Using PBEsol in VASP, we calculated the formation energy and volume per atom of 9 crystals that contain germanium, which the table below summarizes.

```
crystal,formation energy (eV/atom),volume per atom (Å³)
Hg2GeSe4 (I-4),-0.2338,26.1
GePb3C2 (I-4m2),1.1844,22.6
Si21Ge2Sn (Cm),0.0386,20.7
GdCr2Ge2 (I4/mmm),-0.3168,16.4
Pt3Ge (I4/mcm),-0.3380,15.0
Ti3Pt3Si2Ge (P-62m),-0.9513,14.9
TiMoSi3Ge (Amm2),-0.4755,14.0
TiNiSiGe (Pm),-0.4557,13.9
ZrSiGe2O8 (Pmmm),-2.2954,10.1
```

The highest formation energy in the set belongs to GePb3C2, at 1.1844 eV/atom, while ZrSiGe2O8 has the lowest formation energy, at −2.2954 eV/atom. Where the volume per atom is larger, the formation energy is usually higher too. The trend does not hold for Ti3Pt3Si2Ge and TiNiSiGe. Although the volume per atom of Ti3Pt3Si2Ge is larger (14.9 Å³ compared with 13.9 Å³), its formation energy is lower, at −0.9513 eV/atom against −0.4557 eV/atom. Separating the 5 crystals that contain silicon from the rest gives a mean formation energy of −0.8279 eV/atom for this group and 0.0739 eV/atom for the remainder.

Some of these crystals exist only on paper, and calculations of this kind cannot show whether all of them can be made.